**Volume per atom and formation energy across a set of crystals that contain tantalum**

Below, volume per atom and formation energy for 17 crystals that contain tantalum. All of it was calculated in SIESTA 5.4.2 at the AM05 level.

```
crystal      structure  volume per atom (Å³)  formation energy (eV/atom)
Ta2NbCN2         P-6m2                  10.8                     -1.1179
Ta2NbWGe8         Pmmm                  15.7                     -0.2262
TaNb3C2N2         C2/m                  10.8                     -1.0136
Ta3VN2            P3m1                  12.5                     -1.0432
HfTa3C4          Pm-3m                  11.2                     -0.7949
Ta2SbPS2            Cm                  18.6                     -0.6507
TiTaCu6           Pmm2                  12.5                     -0.0143
Na2TaNbS6           R3                  22.4                     -1.0963
Li2TaNbS6           R3                  19.3                     -1.1093
TaInSeS         Pmc2_1                  22.0                     -0.8208
TaAlPb2O6        Fm-3m                  12.1                     -2.2453
Ta2W3C2N3           Pm                  10.4                     -0.7826
TaNb3N4             C2                  10.7                     -1.4385
Sr2TaSnO6       P4/mmm                  14.4                     -2.5970
TiTaSi            Pnma                  15.9                     -0.6623
TiTa2Co9          Cmmm                  11.3                     -0.2922
LaTa3Pb3O12        R3m                  13.2                     -2.4793
```

The largest volume per atom belongs to Na2TaNbS6, at 22.4 Å³, and the smallest volume per atom to Ta2W3C2N3, at 10.4 Å³. In this table, volume per atom and formation energy show no clear relation. The 4 crystals that contain sulfur have a mean volume per atom of 20.6 Å³. For the others it is 12.4 Å³.